**Mean nearest-neighbour distance, density and formation energy of crystals that contain sulfur**

We calculated the mean nearest-neighbour distance, density and formation energy of 9 crystals that contain sulfur with optB88-vdW, using CP2K 2026.2, and list them in the table. The mean atomic mass needs no calculation of the crystal, since it follows from the formula alone.

```
crystal       structure  mean nearest-neighbour distance (Å)  density (g/cm³)  formation energy (eV/atom)  mean atomic mass (u)
Cd6Te3Se2S         P3m1                               2.7226            5.308                     -0.5706                   104
Mo2Te3S            P3m1                               2.6608            6.847                     -0.3629                   101
HfPt2TeS5            Cm                               2.4696            7.135                     -0.8355                    95
ZrPbS3              R3m                               2.6359            5.142                     -1.2735                    79
GaInS2            P-6m2                               2.4690            4.175                     -0.7298                    62
Zr2WSnS8           P3m1                               2.5439            4.743                     -1.1841                    62
MoSnS4            P-6m2                               2.5351            4.611                     -0.5285                    57
Ga2CdS4          spinel                               2.5063            4.298                     -0.7602                    54
GeS         zinc blende                               2.6542            3.019                     -0.1371                    52
```

Among these crystals, GeS has the lowest density, 3.019 g/cm³, and HfPt2TeS5 the highest, 7.135 g/cm³. On the whole, the mean atomic mass is higher where the density is higher, although the rule is not strict. Not every pair fits, however. Compared with Cd6Te3Se2S, HfPt2TeS5 has the higher density, 7.135 g/cm³ against 5.308 g/cm³, and still its mean atomic mass of 95 u is lower than the 104 u of Cd6Te3Se2S. The lower density of Cd6Te3Se2S compared with HfPt2TeS5 comes entirely from the space its atoms occupy. Its atoms are heavier on average, but its volume per atom of 32.5 Å³, against 22.2 Å³ for HfPt2TeS5, more than offsets this, as density is mass per atom divided by volume per atom. Averaged over the 3 crystals that contain tellurium, the density comes to 6.430 g/cm³. For the remaining crystals the mean is 4.331 g/cm³.